Calculated maximum atomic spin moments of crystals that contain oxygen

The table below lists the calculated maximum atomic spin moments of 13 crystals that contain oxygen, obtained with MS2 in VASP 6.6.1. All geometries come from an earlier relaxation with r2SCAN. Unlike the other columns, the mean atomic mass comes from the chemical formula, not from the calculations.

```
crystal	max. spin moment of an atom (μB)	mean atomic mass (u)
IrMo3O8 (P2/m)	1.78	51
Sr2NiWO6 (Fm-3m)	1.69	51
Co2NiO4 (spinel)	1.62	34
FeNi2O4 (spinel)	1.45	34
CrW2O9 (P4/mmm)	1.44	47
RuGe3O8 (Immm)	1.44	37
RuSi3O8 (Immm)	1.43	26
IrRu2MoO8 (Pm)	0.95	52
TiAlO3 (R3c)	0.94	25
LaTiTaNbO8 (P2)	0.85	49
HfGa2Cu2SnO8 (Imm2)	0.26	49
HfAl2Cu2SnO8 (Imm2)	0.25	43
HfIn2Cu2SnO8 (Imm2)	0.21	56
```

Reading down the column, IrMo3O8 has the largest maximum atomic spin moment, 1.78 μB, and HfIn2Cu2SnO8 the smallest, 0.21 μB. For this set, knowing maximum atomic spin moment tells us little about mean atomic mass. Along HfAl2Cu2SnO8 0.25 μB, HfGa2Cu2SnO8 0.26 μB, HfIn2Cu2SnO8 0.21 μB, where one element moves down its group, the maximum atomic spin moment does not change steadily in one direction.